Values of electron affinity, ionisation energy and band gap for a set of films that contain nitrogen

Here we have 8 films that contain nitrogen. For each one the table gives the electron affinity, ionisation energy and band gap. These are calculated values, from PW91 runs in GPAW 26.7.0. The crystal structures were relaxed beforehand, with PBEsol.

```json
[
  {"crystal": "BN(110)", "crystal structure": "zinc blende", "film": "3.8 Å", "electron affinity (eV)": 5.8, "ionisation energy (eV)": 6.291, "band gap (eV)": 0.53},
  {"crystal": "AlIn5N6(10-10)", "crystal structure": "P31m", "film": "15.6 Å", "electron affinity (eV)": 4.8, "ionisation energy (eV)": 5.384, "band gap (eV)": 0.58},
  {"crystal": "Ga3As2N(100)", "crystal structure": "Imm2", "film": "5.6 Å", "electron affinity (eV)": 4.5, "ionisation energy (eV)": 5.114, "band gap (eV)": 0.65},
  {"crystal": "ScAlGaN3(110)", "crystal structure": "I4mm", "film": "4.3 Å", "electron affinity (eV)": 2.9, "ionisation energy (eV)": 4.232, "band gap (eV)": 1.28},
  {"crystal": "Si3N4(0001)", "crystal structure": "P6_3/m", "film": "4.4 Å", "electron affinity (eV)": 4.6, "ionisation energy (eV)": 5.883, "band gap (eV)": 1.31},
  {"crystal": "MgZnNF(11-20)", "crystal structure": "P-6m2", "film": "7.0 Å", "electron affinity (eV)": 3.3, "ionisation energy (eV)": 4.634, "band gap (eV)": 1.38},
  {"crystal": "ScGaN2(11-20)", "crystal structure": "P3m1", "film": "5.0 Å", "electron affinity (eV)": 2.9, "ionisation energy (eV)": 4.506, "band gap (eV)": 1.56},
  {"crystal": "AlBN2(11-20)", "crystal structure": "P3m1", "film": "4.3 Å", "electron affinity (eV)": 3.1, "ionisation energy (eV)": 4.962, "band gap (eV)": 1.84}
]
```

A rough rule holds in this set. A larger band gap tends to come with a smaller electron affinity. Treat it as a tendency only. The trend does not hold for every pair. Compare MgZnNF(11-20) with ScAlGaN3(110). The band gap of MgZnNF(11-20) is 1.38 eV, that of ScAlGaN3(110) is 1.28 eV. But the electron affinity of MgZnNF(11-20) is larger, at 3.3 eV against 2.9 eV.